# Poisson's ratio and Debye temperature of crystals that contain potassium

For this report, 13 crystals that contain potassium were studied. Their Poisson's ratio and Debye temperature, as calculated with PBE in Quantum ESPRESSO 7.5, are shown in the table.

```
crystal,Poisson's ratio,elastic Debye temperature (K)
Cs3KBr4 (Im-3m),0.2766,126.4
K4AgAuSb2 (C2/m),0.2919,143.4
K3NaTe2 (P-4m2),0.3150,147.4
K4Ag2SbAs (Amm2),0.2866,164.7
KNa3Te2 (P-4m2),0.3034,168.8
CsKGaAgF6 (F-43m),0.4022,185.9
RbKCl2 (P4/mmm),0.2699,192.8
K2AlAgCl6 (Fm-3m),0.3546,207.9
CsK3F4 (Pm-3m),0.2791,250.1
KLi2AgF4 (I-4),0.3527,251.2
KScPBr (R3m),0.2757,270.3
KMnF3 (cubic perovskite),0.3151,381.5
KNiF3 (cubic perovskite),0.2823,442.1
```

Knowing the Poisson's ratio of a crystal here does not say much about its Debye temperature.